## Crystals that contain hydrogen: mean nearest-neighbour distance, band gap and density

Below are mean nearest-neighbour distance, band gap and density for 6 crystals that contain hydrogen. The values come from PBEsol calculations run in VASP 6.6.1. Unlike the other columns, the mean atomic mass needs no calculation. The formula fixes it.

| crystal | mean nearest-neighbour distance (Å) | band gap (eV) | mean atomic mass (u) | density (g/cm³) |
|---|---|---|---|---|
| CaPbH4 (Pmn2_1) | 2.2787 | 0.00 | 41.88 | 5.627 |
| CeLu2H9 (P-3m1) | 2.1230 | 0.00 | 41.59 | 8.474 |
| Ag2PdH2 (I4/mmm) | 1.8483 | 0.00 | 64.84 | 9.849 |
| Cd2SiH2O5 (Imm2) | 1.5112 | 2.21 | 33.49 | 3.993 |
| Ca2H3NO6 (P-62m) | 1.3216 | 2.73 | 16.10 | 2.808 |
| SrCaH4C2Cl2O6 (Cm) | 1.4211 | 3.54 | 20.17 | 2.728 |

Mean band gap: 2.83 eV for the 3 crystals that contain oxygen, 0.00 eV for the others. Crystals with a higher density mostly have a smaller band gap.